Below, 11 films that contain cadmium are listed together with their minimum direct gap, ionisation energy and electron affinity, which were obtained from HSE06@PBE calculations in GPAW. The structures used here had been relaxed beforehand with PBEsol.

| crystal | crystal structure | film | minimum direct gap (eV) | ionisation energy (eV) | electron affinity (eV) |
|---|---|---|---|---|---|
| Zn2CdHgS4(11-20) | P3m1 | 7.9 Å | 2.781 | 6.64 | 3.86 |
| ZnCdSe2(11-20) | P3m1 | 4.1 Å | 3.302 | 6.62 | 3.32 |
| CdS(10-10) | wurtzite | 10.7 Å | 2.371 | 6.56 | 4.19 |
| ZnCd3Se4(010) | Cm | 4.2 Å | 3.115 | 6.52 | 3.41 |
| MgCd2Se3(100) | I-4m2 | 6.4 Å | 2.599 | 6.29 | 3.69 |
| Mg2CdO3(010) | Immm | 6.7 Å | 3.354 | 6.22 | 2.86 |
| CdBiS2Cl(001) | Pnma | 6.3 Å | 2.069 | 6.11 | 4.04 |
| Cd2TeSe(11-20) | P3m1 | 8.9 Å | 2.226 | 6.03 | 3.80 |
| ZnCd2Te2Se(11-20) | P3m1 | 4.4 Å | 2.769 | 5.96 | 3.19 |
| Cd3Te2Se(100) | Imm2 | 4.5 Å | 2.708 | 5.91 | 3.21 |
| ZnCd2Te3(110) | Cmc2_1 | 8.8 Å | 2.499 | 5.84 | 3.34 |

Of all entries, CdS(10-10) has the largest electron affinity, at 4.19 eV, while Mg2CdO3(010) has the smallest, at 2.86 eV. Crystals with a larger minimum direct gap tend to have a smaller electron affinity. This tendency is not followed by Zn2CdHgS4(11-20) and ZnCd2Te3(110). Although Zn2CdHgS4(11-20) has the larger minimum direct gap (2.781 eV, compared with 2.499 eV for ZnCd2Te3(110)), its electron affinity of 3.86 eV is larger than the 3.34 eV of ZnCd2Te3(110). ZnCd3Se4(010) and Cd3Te2Se(100) also depart from the tendency. Although a larger minimum direct gap is obtained for ZnCd3Se4(010) (3.115 eV, compared with 2.708 eV for Cd3Te2Se(100)), its electron affinity of 3.41 eV is larger than the 3.21 eV found for Cd3Te2Se(100). Among the crystals, 3 contain sulfur. Their mean electron affinity is 4.03 eV, against 3.35 eV for the remainder.